Table of Young's modulus, transverse speed of sound, density and minimum optical phonon frequency for crystals that contain cobalt

The following table gives Young's modulus, transverse speed of sound, density and minimum optical phonon frequency for 10 crystals that contain cobalt. The values were obtained with PET-OMat-S, as implemented in UPET 0.3.1.

```
crystal              Young's modulus (GPa)  transverse speed of sound (km/s)  density (g/cm³)  min. optical phonon at Γ (cm⁻¹)
Ta2NbCo9 (P-3m1)                       297                              3.21           11.325                             93.9
Co5IrWMo (Amm2)                        340                              3.19           13.104                            112.1
Co2NiMo (Pmm2)                         243                              3.14            9.504                            116.9
Co5Ni2Cu (P3m1)                        218                              3.06            9.038                             52.8
AlCoCu2 (P3m1)                         148                              2.79            7.216                             96.2
Co2PdPt (Pmmm)                         222                              2.61           13.020                             91.2
Hf2CoPd3Si4 (P-4m2)                    167                              2.60            9.259                             70.1
AlCoCu2 (Immm)                         104                              2.25            7.418                            -39.0
MgCd3Co2O6 (P31m)                       73                              2.20            5.469                             75.3
TiCo6Si3Pb3 (P3m1)                     104                              1.99            9.600                           -113.3
```

Among these crystals, the density is highest for Co5IrWMo, at 13.104 g/cm³, and lowest for MgCd3Co2O6, at 5.469 g/cm³. In general, the Young's modulus is higher where the density is higher. TiCo6Si3Pb3 does not follow this tendency: its density is higher than that of Co5Ni2Cu (9.600 g/cm³ compared with 9.038 g/cm³), yet its Young's modulus is lower (104 GPa compared with 218 GPa). Co2NiMo and TiCo6Si3Pb3 have almost the same density (9.504 g/cm³ and 9.600 g/cm³) but clearly different Young's modulus (243 GPa and 104 GPa). Where the table lists a negative phonon frequency, the mode is imaginary. The corresponding structure is therefore not stable in this form.